Density and volume per atom across crystals of three elements

In this section we look at 10 crystals of three elements, whose density and volume per atom were calculated with PBE in the unnamed plane-wave code and are given in the table below. Only the mean atomic mass stands apart from the calculated values, because it is determined by the formula.

```
crystal            mean atomic mass (u)  density (g/cm³)  volume per atom (Å³)
ScNbTe3 (R32)                     104.1            5.506                 31.40
Zr2Pd2Se (P6/mmm)                  94.9            5.760                 27.34
KHgF2 (P4/mmm)                     69.4            5.813                 19.83
BeCd2S2 (P4/mmm)                   59.6            5.098                 19.41
LaMg6Sb (Amm2)                     50.8            3.264                 25.85
RbVO2 (P4/mmm)                     42.1            5.241                 13.34
NbAl2F3 (I4/mmm)                   34.0            3.802                 14.84
Al2B2As (P4/mmm)                   30.1            3.440                 14.53
AlClF2 (P6/mmm)                    25.1            1.867                 22.33
Mg5SiN2 (P4/mmm)                   22.2            1.743                 21.16
```

The table suggests that the density generally follows the mean atomic mass: crystals whose mean atomic mass is higher mostly have a density that is higher too. Looking closely, ScNbTe3 and KHgF2 do not fit the pattern. The mean atomic mass is 104.1 u for ScNbTe3 and 69.4 u for KHgF2, while the density is 5.506 g/cm³ for ScNbTe3 and 5.813 g/cm³ for KHgF2, so the density of ScNbTe3 is lower. Density is the mean atomic mass over the volume per atom, so the heavier atoms of ScNbTe3 are outweighed by the space they fill. Each takes up 31.40 Å³, against 19.83 Å³ in KHgF2, and this is why ScNbTe3 is the less dense crystal.

With PBE, calculated volumes are usually a little larger than measured ones, and the densities are correspondingly a little too low.